# Minimum direct gap and lattice parameter b of crystals of space group Pm that contain nitrogen, calculated values

The table lists the minimum direct gap and lattice parameter b of 14 crystals of space group Pm that contain nitrogen, calculated with LDA in CP2K 2026.2.

```json
[
  {"crystal": "Ga3InN4", "minimum direct gap (eV)": 1.04, "b (Å)": 3.244},
  {"crystal": "SiGe5N8", "minimum direct gap (eV)": 3.14, "b (Å)": 3.016},
  {"crystal": "Y2GaInN4", "minimum direct gap (eV)": 0.83, "b (Å)": 3.591},
  {"crystal": "GaIn2BN4", "minimum direct gap (eV)": 0.81, "b (Å)": 3.177},
  {"crystal": "Al2GaAsN4", "minimum direct gap (eV)": 1.30, "b (Å)": 3.084},
  {"crystal": "AlIn3N4", "minimum direct gap (eV)": 0.46, "b (Å)": 3.391},
  {"crystal": "MgGaInSnN4", "minimum direct gap (eV)": 0.69, "b (Å)": 3.336},
  {"crystal": "Sc2GaAsN4", "minimum direct gap (eV)": 1.26, "b (Å)": 3.144},
  {"crystal": "Y2GaBN4", "minimum direct gap (eV)": 1.79, "b (Å)": 3.246},
  {"crystal": "Ge2SiN4", "minimum direct gap (eV)": 3.61, "b (Å)": 2.991},
  {"crystal": "Al2GaInN4", "minimum direct gap (eV)": 1.79, "b (Å)": 3.195},
  {"crystal": "Sc2GaInN4", "minimum direct gap (eV)": 1.79, "b (Å)": 3.421},
  {"crystal": "ScIn3N4", "minimum direct gap (eV)": 0.80, "b (Å)": 3.509},
  {"crystal": "AlBN2", "minimum direct gap (eV)": 3.27, "b (Å)": 2.759}
]
```

A larger minimum direct gap is, for the most part, accompanied by a smaller lattice parameter b. The tendency does not hold for Sc2GaInN4 compared with GaIn2BN4. Although the minimum direct gap of Sc2GaInN4 is larger, 1.79 eV as opposed to 0.81 eV, its lattice parameter b of 3.421 Å is larger than the 3.177 Å of GaIn2BN4.

A further exception concerns Y2GaInN4 and AlIn3N4. Y2GaInN4 has the larger minimum direct gap (0.83 eV against 0.46 eV), yet its lattice parameter b (3.591 Å) is larger than that of AlIn3N4 (3.391 Å). For the 8 crystals that contain indium, the lattice parameter b averages 3.358 Å. The remaining crystals average 3.040 Å.